The density and volume per atom of crystals that contain mercury

Using Quantum ESPRESSO and LDA, we calculated the density and volume per atom for 7 crystals that contain mercury, and the table shows the results.

| crystal | structure | density (g/cm³) | volume per atom (Å³) |
|---|---|---|---|
| HgZnTe2 | R3m | 7.151 | 30.254 |
| HgZnTe2 | P3m1 | 7.152 | 30.252 |
| Au2HgSiTe4 | I-42m | 7.917 | 29.705 |
| HgBi3 | Cu3Au type | 12.296 | 27.939 |
| Y2ZnHg | Heusler | 8.176 | 22.533 |
| HgPbS2 | R-3m | 8.851 | 22.135 |
| Zr3Hg | Pm-3n | 9.626 | 20.454 |

No crystal in the table exceeds the volume per atom of HgZnTe2 (R3m), at 30.254 Å³, and none falls below that of Zr3Hg, at 20.454 Å³. Here density and volume per atom pull in opposite directions. Where the density is higher, the volume per atom is usually smaller. Not every crystal fits. HgBi3 has a density of 12.296 g/cm³ and HgPbS2 one of 8.851 g/cm³, so the density of HgBi3 is higher. Yet the volume per atom of HgBi3 is larger: 27.939 Å³ against 22.135 Å³. The heavier atoms of HgBi3 settle the comparison with HgPbS2. They average 206.9 u, while those of HgPbS2 average 118.0 u. Because density equals mean atomic mass over volume per atom, this outweighs the larger volume per atom of HgBi3, and HgBi3 is the denser crystal. Among the 3 crystals that contain tellurium, the mean volume per atom is 30.070 Å³. The remaining crystals average 23.265 Å³.